Calculations with PW91, performed in FLEUR, provide the densities of states near the Fermi level of the 11 crystals that contain zinc tabulated below. The underlying structures are those obtained from an earlier relaxation with PBEsol. Unlike the other columns, the mean atomic mass is derived from the formula alone and not from the calculations.

| crystal | structure | DOS within 0.2 eV of the Fermi level (states/eV per atom) | mean atomic mass (u) |
|---|---|---|---|
| LiZn | Fd-3m | 0.30 | 36.16 |
| Li4ZnAg2Ge | R3m | 0.25 | 47.69 |
| Mn3ZnC | Pm-3m | 0.99 | 48.44 |
| V2ZnAl | P4/mmm | 0.73 | 48.56 |
| Sc3Zn | Cu3Au type | 1.38 | 50.06 |
| ZnSn3O4 | Cmmm | 0.26 | 60.69 |
| Zn4InAs3 | P4/mmm | 0.16 | 75.14 |
| YZn | CsCl type | 1.14 | 77.14 |
| Zn4HgAs3 | P4/mmm | 0.29 | 85.86 |
| ZnTe | rock salt | 0.49 | 96.49 |
| ZnPdRuPb | P4mm | 0.42 | 120.02 |

The density of states near the Fermi level ranges from 0.16 states/eV per atom for Zn4InAs3 to 1.38 states/eV per atom for Sc3Zn. The density of states near the Fermi level and the mean atomic mass do not appear to be related in any systematic way for these crystals.